# Calculated density and volume per atom of crystals of space group P2/m

Using UPET 0.3.1 and PET-OMAD-S, we obtained the density and volume per atom of 10 crystals of space group P2/m, listed in the table that follows. The mean atomic mass in the table is not a calculated quantity. It follows directly from the chemical formula.

```
crystal	mean atomic mass (u)	density (g/cm³)	volume per atom (Å³)
Ti4Si3Ge	44	5.00	14.464
Cd2Sn4Se3S3	86	6.04	23.655
AlAgB4C4	23	3.98	9.446
AgW3	165	17.24	15.874
YAl2InN4	39	6.03	10.799
NbVMo2	84	9.15	15.233
TiTaRe2	150	16.26	15.354
Ta2Pd5Ir5	155	17.52	14.651
Cu7AgO4	51	6.55	13.031
ScAlN2	25	4.25	9.773
```

Cd2Sn4Se3S3 has the largest volume per atom in the table, at 23.655 Å³, and AlAgB4C4 has the smallest volume per atom, at 9.446 Å³. On the whole, the mean atomic mass rises with the volume per atom. One departure concerns Cd2Sn4Se3S3 and Ta2Pd5Ir5. With 23.655 Å³, Cd2Sn4Se3S3 has a larger volume per atom than Ta2Pd5Ir5 with 14.651 Å³, but its mean atomic mass is lower: 86 u compared with 155 u. Splitting the table, we find a mean volume per atom of 10.006 Å³ for the 3 crystals that contain aluminium and of 16.037 Å³ for all others.